**Linear thermal expansion coefficient at 300 K, entropy at 298 K, longitudinal speed of sound and Debye temperature across a set of crystals of four elements**

For 16 crystals of four elements, we calculated the linear thermal expansion coefficient at 300 K, entropy at 298 K, longitudinal speed of sound and Debye temperature with PET-OMAD-S in UPET 0.3.1, and the results are listed in the table.

| crystal | linear thermal expansion at 300 K (×10⁻⁶/K) | entropy at 298 K (J/(K·mol of atoms)) | longitudinal speed of sound (km/s) | elastic Debye temperature (K) |
|---|---|---|---|---|
| Li4Zn4PN3 (P-43m) | 18.62 | 20.86 | 6.47 | 573.4 |
| Al3NiRhRu (P4mm) | 9.59 | 24.80 | 6.50 | 520.6 |
| ZrNiRuSi2 (I-4m2) | 8.52 | 25.64 | 6.44 | 475.3 |
| Ba2ZnTeO6 (Fm-3m) | 13.76 | 25.64 | 5.54 | 421.0 |
| Hf4Si3GeS4 (I-42m) | 7.63 | 26.86 | 5.45 | 411.7 |
| CaScGeH (P-6m2) | 2.50 | 26.73 | 5.07 | 338.6 |
| NbV3Fe4Sb4 (P-43m) | 7.40 | 28.38 | 5.14 | 306.2 |
| SrCaCd4P4 (C2/m) | 14.89 | 36.03 | 4.42 | 301.5 |
| Sr2H2BrCl (P4mm) | 25.36 | 28.39 | 4.00 | 278.1 |
| SrGaSnH (P3m1) | 17.62 | 32.27 | 3.81 | 269.0 |
| SnPbSeS (R3m) | 23.44 | 47.20 | 3.50 | 210.8 |
| Mg4AgAu3Sb4 (P-43m) | 18.07 | 40.36 | 3.47 | 190.7 |
| Cu2HgSiTe4 (I-42m) | 7.09 | 42.86 | 3.48 | 189.6 |
| Cs3RbPd2C4 (Cm) | 18.23 | 38.73 | 3.27 | 179.9 |
| K4CdAsP (R3m) | 32.73 | 45.21 | 3.25 | 176.5 |
| Cs2AgSbCl6 (Fm-3m) | 27.86 | 50.12 | 3.30 | 173.7 |

Compare Debye temperature and entropy at 298 K and you find that the higher the Debye temperature, the lower the entropy at 298 K, in most but not all cases. SnPbSeS and Cs3RbPd2C4 run against this: SnPbSeS has the higher Debye temperature (210.8 K against 179.9 K), yet its entropy at 298 K is higher (47.20 J/(K·mol of atoms) against 38.73 J/(K·mol of atoms)). If we sort the table by entropy at 298 K, Cs2AgSbCl6 comes out on top with 50.12 J/(K·mol of atoms) and Li4Zn4PN3 at the bottom with 20.86 J/(K·mol of atoms). Not every crystal in this list is necessarily one that can be made. Calculations like these do not decide that, and some of the crystals exist only on paper.